**Computed minimum direct gaps across crystals that contain germanium**

Here are 18 crystals that contain germanium, with their minimum direct gaps as calculated with PBE using PySCF. The structures themselves come from an earlier relaxation with PBEsol. Unlike the other columns, the mean atomic mass needs no calculation, since the formula alone fixes it.

| crystal | minimum direct gap (eV) | mean atomic mass (u) |
|---|---|---|
| TiGeO4 (Pnc2) | 2.676 | 30.7 |
| Si3Ge5 (P3m1) | 0.326 | 55.9 |
| SiGe (R3) | 0.436 | 50.4 |
| Ge3N4 (P6_3/m) | 2.235 | 39.1 |
| Si4GeSnN8 (Pm) | 3.160 | 29.7 |
| Ba3Ge2 (P4_32_12) | 0.468 | 111.5 |
| GeSnO4 (Pnc2) | 1.309 | 42.6 |
| Ru2SiGe (P2_1) | 0.289 | 75.7 |
| GeO2 (P3_221) | 3.455 | 34.9 |
| Si2Ge (P-3m1) | 1.252 | 42.9 |
| Si7Ge (P-4m2) | 0.724 | 33.7 |
| Si3Ge (R3) | 0.809 | 39.2 |
| Si5Ge (P3m1) | 1.435 | 35.5 |
| Si5Ge (P-3m1) | 0.837 | 35.5 |
| Ru4Si3Ge (R3) | 0.296 | 70.1 |
| GeSnSeS3 (P1) | 1.838 | 61.1 |
| HfGeSn2N4 (Cm) | 1.577 | 68.1 |
| SiGe (Cc) | 0.625 | 50.4 |

GeO2 tops the list for minimum direct gap with 3.455 eV, while Ru2SiGe comes last with 0.289 eV. By and large, the higher the mean atomic mass, the smaller the minimum direct gap. GeSnSeS3 and Si7Ge go against this tendency. GeSnSeS3 has the higher mean atomic mass (61.1 u against 33.7 u), yet its minimum direct gap is larger than that of Si7Ge: 1.838 eV compared with 0.724 eV. The 3 crystals that contain oxygen have a mean minimum direct gap of 2.480 eV, the others one of 1.087 eV. With a mean atomic mass of 34.9 u against 35.5 u, GeO2 and Si5Ge (P3m1) are close in that respect. Their minimum direct gaps are not, at 3.455 eV and 1.435 eV.